Table of formation energy, density and volume per atom for crystals of three elements

The values in the table are computed ones: the formation energy, density and volume per atom of 11 crystals of three elements, from PBEsol runs in SIESTA 5.4.2. Unlike the other columns, the mean atomic mass needs no calculation. It follows from the formula.

```
crystal            formation energy (eV/atom)  density (g/cm³)  mean atomic mass (u)  volume per atom (Å³)
La4P2Te3 (P-6m2)                        -0.94              5.4                 111.2                 34.33
Zn2PI (P3m1)                            -0.28              4.7                  72.2                 25.27
In8CdPd (C222)                          -0.06              7.6                 113.7                 24.78
HfZnBi (P4/mmm)                          0.02             11.4                 151.0                 21.93
Ge4SnS5 (Cm)                            -0.39              4.6                  57.0                 20.74
MgZn2Se3 (P-3m1)                        -0.73              5.7                  65.3                 18.98
Ge4Sn3C3 (Cm)                            0.64              6.0                  68.3                 18.76
Ni3Sn2Sb2 (Cm)                          -0.16              8.7                  93.9                 17.97
TiVSi (P4/nmm)                          -0.45              5.0                  42.3                 14.08
Mn5Co4Pd (P4/mmm)                        0.01              8.7                  61.7                 11.80
ZrTiH4 (C2/m)                           -0.68              5.0                  23.9                  8.00
```

The volume per atom spans the range from 8.00 Å³ for ZrTiH4 to 34.33 Å³ for La4P2Te3. Crystals with a higher mean atomic mass tend to have a larger volume per atom as well, though this is not a strict rule. The tendency does not hold for Ni3Sn2Sb2 and Ge4SnS5. The mean atomic mass of Ni3Sn2Sb2 is higher, 93.9 u compared with 57.0 u, but its volume per atom, 17.97 Å³, is smaller than that of Ge4SnS5, 20.74 Å³.